The maximum shift of a host atom and gap between filled and empty levels of 6 germanium interstitials in crystals that contain nitrogen were calculated with PBEsol. The program was VASP. The results are in the table.

```
crystal   crystal structure                                                                       defect  max. shift of a host atom (Å)  gap between filled and empty levels (eV)
Si3Ge3N8                P-6                                            Ge interstitial, cell of 29 atoms                          0.079                                      0.16
Si2GeN4              P2_1/m                                            Ge interstitial, cell of 29 atoms                          0.189                                      0.50
Ge2SiN4                  Cc                                            Ge interstitial, cell of 29 atoms                          1.123                                      0.58
Ge3N4                 I-43d                                            Ge interstitial, cell of 29 atoms                          1.133                                      0.00
Ge3Sn3N8                 R3                                            Ge interstitial, cell of 29 atoms                          1.151                                      0.06
MgGeN2                 P3m1  Ge interstitial, +1.6% biaxial strain in the (0001) plane, cell of 37 atoms                          1.394                                      0.00
```

- As a rule, the gap between filled and empty levels is smaller in the crystals whose maximum shift of a host atom is larger. The rule is not strict.
- The trend fails for the Ge interstitial in Ge2SiN4 and the Ge interstitial in Si3Ge3N8. Their maximum shift of a host atom values are 1.123 Å and 0.079 Å. Their gap between filled and empty levels values are 0.58 eV and 0.16 eV. The gap between filled and empty levels of the Ge interstitial in Ge2SiN4 is larger, although its maximum shift of a host atom is larger.
- The mean gap between filled and empty levels is 0.41 eV for the 3 crystals that contain silicon. For the others it is 0.02 eV.
- The Ge interstitial in Ge2SiN4 and the Ge interstitial in Ge3N4 are almost alike in maximum shift of a host atom, with 1.123 Å and 1.133 Å. In gap between filled and empty levels they are clearly apart, with 0.58 eV and 0.00 eV.